The table below collects the ionisation energy, electron affinity and band gap for 14 films with (11-20) faces that contain carbon, computed with HSE06@PBE in GPAW. Before any of these calculations, the crystal structures had been relaxed with PBEsol, which is another method.

```
crystal	crystal structure	film	ionisation energy (eV)	electron affinity (eV)	band gap (eV)
Si2PbC3(11-20)	P3m1	9.9 Å	4.526	3.64	0.9
AlInTeC(11-20)	R3m	5.8 Å	5.148	4.15	1.0
Si3SnC4(11-20)	P3m1	8.0 Å	5.452	4.43	1.0
SiC3(11-20)	R3m	5.6 Å	5.557	4.36	1.2
HfSiC2(11-20)	R3m	11.5 Å	4.003	2.81	1.2
ZrSiC2(11-20)	P6_3mc	6.7 Å	3.951	2.31	1.6
Cs2PtC2(11-20)	P-3m1	11.2 Å	2.658	0.98	1.7
ZnSiCS(11-20)	R3m	9.9 Å	5.551	3.61	1.9
Al2CS(11-20)	R3m	6.9 Å	5.419	3.44	2.0
GeSiC2(11-20)	R3m	6.3 Å, H-capped	5.468	1.97	3.5
SiC(11-20)	wurtzite	10.8 Å, H-capped	5.638	1.89	3.8
SnC(11-20)	wurtzite	5.3 Å, H-capped	5.518	1.68	3.8
Rb3Sr3C3S2O7F3(11-20)	–	8 Å, S at the surface	6.120	1.89	4.2
RbSrCO3F(11-20)	–	8 Å, O at the surface	6.701	1.47	5.2
```

If we look down the ionisation energy column, RbSrCO3F(11-20) has the highest ionisation energy, 6.701 eV, while Cs2PtC2(11-20) has the lowest ionisation energy, 2.658 eV. As a rough rule in this table, a higher ionisation energy goes along with a larger band gap, with some exceptions. Not every pair fits. With 5.452 eV, Si3SnC4(11-20) has a higher ionisation energy than Cs2PtC2(11-20) (2.658 eV), and still its band gap of 1.0 eV is smaller than that of Cs2PtC2(11-20), 1.7 eV. Now SiC3(11-20) and SnC(11-20) are almost equal in ionisation energy, 5.557 eV and 5.518 eV, yet their band gap differs clearly, 1.2 eV against 3.8 eV.